Unnamed-code calculations with r2SCAN provided the volume per atom and effective electron mass of the 12 crystals of space group Amm2 in the table. Values of the mean atomic mass were not calculated but follow from the composition stated in the formula.

| crystal | mean atomic mass (u) | volume per atom (Å³) | electron mass (mₑ) |
|---|---|---|---|
| SrLa4PbO8 | 70 | 17.68 | 1.5 |
| SrNb6O16 | 39 | 12.91 | 0.6 |
| Na5LiS6 | 26 | 21.48 | 0.4 |
| Ca2NbBiO6 | 48 | 21.01 | 0.8 |
| KHf2FeO6 | 55 | 13.79 | 5.3 |
| SrCaHf2O6 | 58 | 13.91 | 0.8 |
| BaSrHf2O6 | 68 | 14.27 | 0.5 |
| BaSrTi2O6 | 42 | 12.46 | 0.7 |
| BaSn2PbO6 | 68 | 13.92 | 0.3 |
| TaPb2BiO6 | 90 | 16.86 | 0.6 |
| In4SiSnO10 | 48 | 13.15 | 0.3 |
| BaSrZr2O6 | 50 | 14.57 | 0.5 |

No clear relation between the mean atomic mass and the effective electron mass is apparent in the table. The 3 crystals in the table that contain hafnium differ in mean effective electron mass from the others: 2.2 mₑ compared with 0.6 mₑ.